# Formation energy, band gap and density of crystals of space group Fmm2

Values: formation energy, band gap and density of 8 crystals of space group Fmm2, obtained from rev-vdW-DF2 calculations run in VASP. The column of mean atomic mass is taken from the formula alone.

| crystal | formation energy (eV/atom) | band gap (eV) | density (g/cm³) | mean atomic mass (u) |
|---|---|---|---|---|
| Cd3Sn5S8 | −0.3914 | 0.00 | 4.965 | 74 |
| Cd3Sn5Se8 | −0.2685 | 0.00 | 5.946 | 98 |
| InB2As3 | 0.4724 | 0.00 | 4.714 | 60 |
| AlB2P3 | 0.1222 | 0.00 | 2.061 | 24 |
| Cd3Sn5O8 | −1.2107 | 0.00 | 6.223 | 66 |
| Sc2B3N5 | −1.1272 | 0.54 | 3.073 | 19 |
| In2B3N5 | −0.3982 | 1.87 | 4.781 | 33 |
| BN | −1.3653 | 3.35 | 2.303 | 12 |

InB2As3 has the highest formation energy in the table, 0.4724 eV/atom, and BN the lowest, −1.3653 eV/atom. In most pairs of crystals, the one with the larger band gap has the lower formation energy. In2B3N5 goes against this: its band gap is larger than that of Cd3Sn5O8 (1.87 eV against 0.00 eV), yet its formation energy is higher (−0.3982 eV/atom against −1.2107 eV/atom). Averaged over the 3 crystals that contain nitrogen, the formation energy is −0.9636 eV/atom, against −0.2552 eV/atom for the remainder.